### Calculated band gap and effective hole mass of crystals that contain phosphorus

This table holds the band gap and effective hole mass that I calculated for 7 crystals that contain phosphorus. The calculations were done with PBE+D3 in PySCF. The geometries had been relaxed with PBEsol before I ran these calculations.

| crystal | band gap (eV) | hole mass (mₑ) |
|---|---|---|
| GaIn3P4 (P-43m) | 0.8 | 0.2 |
| InP (wurtzite) | 0.7 | 0.2 |
| GaB3P4 (P-43m) | 0.4 | 0.2 |
| Ga3BP4 (P-43m) | 1.2 | 0.3 |
| Al2Ga3InP6 (P3m1) | 1.2 | 0.3 |
| Au6AsPS6 (R3) | 1.4 | 1.0 |
| Au3PS3 (R3c) | 1.5 | 1.0 |

The band gap and the effective hole mass tend to rise together: a larger band gap usually comes with a larger effective hole mass.